Computed values for point defects in crystals that contain chlorine: maximum gap near the Fermi level and distance to the site's neighbours

For 17 point defects in crystals that contain chlorine, the maximum gap near the Fermi level and distance to the site's neighbours were calculated with PBEsol using VASP 6.6.1, and the results are collected in the following table.

```
crystal      crystal structure                                              defect  max. gap near the Fermi level (eV)  mean distance to neighbours (Å)
K2NaCl3                  P-3m1  16.7% Se, +1.5% biaxial strain in the (0001) plane                               2.521                           3.3457
LiAgCl2                   R-3m                          Co-doped, cell of 28 atoms                               0.932                           2.3823
Mg4AsBr3Cl2              P-62m                          Se-doped, cell of 30 atoms                               0.979                           2.5397
Cu3AgBr2Cl2                 Pm                                            12.5% Te                               0.354                           2.4500
CaCl2                     Pnnm                                            12.5% Sb                               2.264                           2.8681
AgCl                 rock salt                          Cd-doped, cell of 32 atoms                               0.546                           2.6878
Na6BrClO2                Fm-3m                           I-doped, cell of 40 atoms                               2.002                           3.2438
Cs2MnCl4                I4/mmm                          Cu-doped, cell of 28 atoms                               1.358                           2.5310
CuCl               zinc blende                          Te-doped, cell of 32 atoms                               0.613                           2.4378
BaCl2                     Pnma                                            12.5% Te                               2.809                           3.6742
KCl                  CsCl type                          Se-doped, cell of 32 atoms                               3.774                           3.3132
Li3Ag3BrCl5               P3m1                          Mg-doped, cell of 36 atoms                               1.436                           2.6401
ZrNCl                        –                   Se-doped, sheet, cell of 24 atoms                               1.594                           2.9905
CdCl2                        –                                     14.3% In, sheet                               2.579                           2.7545
Na3ClO                   Pm-3m                                             12.5% P                               1.495                           2.5163
CsLaAsCl                   R3m                          Se-doped, cell of 28 atoms                               1.515                           3.0305
Cs2NaAlCl6               Fm-3m                          Ag-doped, cell of 40 atoms                               3.284                           2.7229
```

A larger maximum gap near the Fermi level usually goes together with a larger distance to the site's neighbours in this table. Not every pair follows this rule. With 3.284 eV against 2.002 eV, Ag-doped Cs2NaAlCl6 has a larger maximum gap near the Fermi level than I-doped Na6BrClO2, but its distance to the site's neighbours is smaller: 2.7229 Å compared with 3.2438 Å. Na3ClO with 12.5% P and Cd-doped AgCl also do not follow the tendency. Of the two, Na3ClO with 12.5% P has the larger maximum gap near the Fermi level, 1.495 eV against 0.546 eV. Its distance to the site's neighbours, however, is smaller, at 2.5163 Å against 2.6878 Å for Cd-doped AgCl. Grouping the table shows a difference in distance to the site's neighbours: a mean of 2.5400 Å for the 4 crystals that contain silver, and 2.9206 Å for the rest.